### Defect formation energy and gap between filled and empty levels calculated for point defects in crystals that contain aluminium

For 16 point defects in crystals that contain aluminium, the defect formation energy and gap between filled and empty levels were calculated with PBE using Quantum ESPRESSO and are given below.

| crystal | crystal structure | defect | defect formation energy (eV) | gap between filled and empty levels (eV) |
|---|---|---|---|---|
| Al2GaInO6 | R3 | Al-on-In antisite, cell of 40 atoms | −3.504 | 3.06 |
| AlGaIn2N4 | Cm | Al-on-In antisite (site 1 of 2), cell of 32 atoms | −2.742 | 0.87 |
| Al2GaInN4 | I-4 | Ga-on-In antisite, cell of 32 atoms | −1.086 | 1.97 |
| AlGaInAs3 | Cm | Al-on-Ga antisite (site 2 of 2), cell of 24 atoms | −0.305 | 0.29 |
| Al2GaP3 | Cm | Ga-on-Al antisite (site 4 of 4), cell of 24 atoms | 0.422 | 1.69 |
| Al2SbP | P-4m2 | Sb-on-P antisite, cell of 32 atoms | 0.751 | 0.71 |
| BaSrAl8 | C2/m | Al vacancy (site 1 of 3), cell of 29 atoms | 1.333 | 0.00 |
| InAlN2 | R3m | N vacancy (next to 1 Al), cell of 27 atoms | 1.589 | 0.00 |
| Sc2AlN3 | Immm | Al-on-Sc antisite, cell of 30 atoms | 1.711 | 0.73 |
| Al2Ga2Sb2AsP | Pm | Sb vacancy (site 2 of 2), cell of 31 atoms | 2.049 | 0.00 |
| AlIn3As4 | R3m | As interstitial, cell of 33 atoms | 2.274 | 0.00 |
| AlInAs2 | P-4m2 | As interstitial, cell of 33 atoms | 2.663 | 0.00 |
| Al4AsP3 | Amm2 | As vacancy, −1% biaxial strain in the (001) plane, cell of 31 atoms | 3.603 | 0.02 |
| GaAl3As4 | Pm | As vacancy (site 7 of 8), cell of 31 atoms | 3.758 | 0.00 |
| AlInAsP | Pm | Al vacancy (site 2 of 3), cell of 23 atoms | 3.918 | 0.00 |
| CaAlF5 | C2/c | Al vacancy, cell of 27 atoms | 16.656 | 0.03 |

The gap between filled and empty levels and the defect formation energy tend to run in opposite directions: a larger gap between filled and empty levels usually comes with a lower defect formation energy. The Al vacancy in CaAlF5 and the Al vacancy in BaSrAl8 run against this tendency. The gap between filled and empty levels is 0.03 eV for the Al vacancy in CaAlF5 and 0.00 eV for the Al vacancy in BaSrAl8, but the defect formation energy of the Al vacancy in CaAlF5, 16.656 eV, is higher than that of the Al vacancy in BaSrAl8, 1.333 eV. Averaged over the 7 crystals that contain arsenic, the gap between filled and empty levels is 0.04 eV, compared with 1.01 eV for the rest.